## Crystals of space group P6_3/mmc that contain tellurium and their calculated band gap and volume per atom

The table below gives the band gap and volume per atom of 6 crystals of space group P6_3/mmc that contain tellurium. I calculated all values with r2SCAN in GPAW 26.7.0.

```
crystal  band gap (eV)  volume per atom (Å³)
GaInTe3            0.0                 32.02
PbTe               1.3                 42.86
GeTe               0.3                 33.22
CaTe               2.4                 39.96
BaTiTe3            0.0                 32.64
SnTe               0.5                 40.30
```

The table shows a general trend of larger volumes per atom in crystals with larger band gaps. The tendency does not hold for CaTe and PbTe. The band gap is 2.4 eV for CaTe and 1.3 eV for PbTe, so it is larger for CaTe, whereas the volume per atom of CaTe (39.96 Å³) is smaller than that of PbTe (42.86 Å³). For GeTe 0.3 eV, SnTe 0.5 eV, PbTe 1.3 eV, which varies only one element down a group of the periodic table, the band gap rises from each member to the next.